Calculated values of mean nearest-neighbour distance, formation energy and maximum zone-centre phonon frequency without LO shift are given for 10 crystals that contain nitrogen. All calculations were carried out in UPET at the PET-MAD-S 1.6 level.

```
crystal           mean nearest-neighbour distance (Å)  formation energy (eV/atom)  max. phonon at Γ, no LO shift (cm⁻¹)
Na6BiN (P-6m2)                                  2.684                       -0.01                                281.41
Mg2InN (Cmcm)                                   2.306                       -0.57                                572.06
In2AsN (R3m)                                    2.290                       -0.01                                501.17
YGaN2 (R-3m)                                    2.255                       -1.01                                626.21
Hf2NbC2N (I4mm)                                 2.250                       -1.28                                635.49
Y2AlIn3N6 (Amm2)                                2.184                       -0.76                                654.57
AlIn3SbN3 (Pmm2)                                2.138                       -0.09                                583.42
GaN (wurtzite)                                  1.945                       -0.68                                681.79
YAlGa2N4 (Pm)                                   1.941                       -1.05                                751.81
Ga4N3F3 (C2)                                    1.937                       -1.29                                779.31
```

A mean formation energy of -1.01 eV/atom is obtained for the 4 crystals that contain gallium, compared with -0.45 eV/atom for the others. In general, a higher formation energy goes with a lower maximum zone-centre phonon frequency without LO shift in this table, although the relation does not hold for every pair. An exception to this tendency is GaN: its formation energy is higher than that of YGaN2 (-0.68 eV/atom against -1.01 eV/atom), yet its maximum zone-centre phonon frequency without LO shift is higher (681.79 cm⁻¹ against 626.21 cm⁻¹).